# Calculated transverse speed of sound and formation energy of crystals of space group P4/mmm

The table lists 15 crystals of space group P4/mmm. For each, it gives the transverse speed of sound and formation energy. The values were calculated with PET-OMat-S in UPET.

```
crystal,transverse speed of sound (km/s),formation energy (eV/atom)
ZrTaCN,3.865,-1.166
ZrMoN2,3.358,-0.963
Al6CoPtRu4,3.355,-0.710
TiMoCN,4.193,-0.653
HfNbRu4Si4,2.661,-0.547
Sn2Pb2TeSe2S,1.789,-0.427
Ta2Al5Rh,2.852,-0.272
TiMnCo4Sn2,2.966,-0.244
MnCoPt6,2.044,-0.212
In4CuAu,1.622,-0.137
In2Ni,1.961,-0.075
Ge2TeS,2.401,-0.045
NbZn2Fe,2.552,-0.001
FeNiAu2,1.573,0.129
NiAg3,1.647,0.134
```

Formation energy and transverse speed of sound tended to move in opposite directions. A higher formation energy usually came with a lower transverse speed of sound. An exception appeared with NbZn2Fe. Its formation energy of −0.001 eV/atom exceeded the −0.427 eV/atom of Sn2Pb2TeSe2S. Its transverse speed of sound of 2.552 km/s was nonetheless higher than that of Sn2Pb2TeSe2S, which was 1.789 km/s. TiMoCN had the highest transverse speed of sound in the table, 4.193 km/s. FeNiAu2 had the lowest, 1.573 km/s.